### Point defects in crystals that contain tin: maximum atomic spin moment and distance to the site's neighbours

The following table gathers 8 point defects in crystals that contain tin. For each of them, the maximum atomic spin moment and distance to the site's neighbours were obtained by calculation with r2SCAN in the unnamed plane-wave code.

| crystal | crystal structure | defect | max. spin moment of an atom (μB) | mean distance to neighbours (Å) |
|---|---|---|---|---|
| HfCo2Sn | Heusler | Pd-doped, cell of 32 atoms | 1.3 | 2.7659 |
| Cu3Sn | P6_3/mmc | Mn-doped, cell of 24 atoms | 3.9 | 2.7260 |
| Sn | diamond | 12.5% Fe | 3.3 | 2.6504 |
| SrSnO3 | Imma | 16.7% P | 0.5 | 2.5046 |
| SnO2 | rutile | 12.5% P | 0.6 | 2.4142 |
| CdSnO3 | R-3 | N-doped, cell of 40 atoms | 0.7 | 2.1581 |
| MgZnSn2O6 | R3 | Cu-doped, cell of 40 atoms | 0.7 | 2.0594 |
| ZnSnO3 | R3c | Al-doped, cell of 40 atoms | 0.1 | 1.9566 |

The distance to the site's neighbours spans a range from 1.9566 Å for Al-doped ZnSnO3 up to 2.7659 Å for Pd-doped HfCo2Sn. As a broad tendency, the crystals with the larger maximum atomic spin moment are also those with the larger distance to the site's neighbours, but the tendency admits exceptions. Exceptions exist, and Cu-doped MgZnSn2O6 and SrSnO3 with 16.7% P provide one. Although Cu-doped MgZnSn2O6 has the larger maximum atomic spin moment of the two, 0.7 μB against 0.5 μB, its distance to the site's neighbours of 2.0594 Å is smaller than that of SrSnO3 with 16.7% P, 2.5046 Å. If we separate the 5 crystals that contain oxygen from the rest, the mean distance to the site's neighbours is 2.2186 Å in the first group and 2.7141 Å in the second.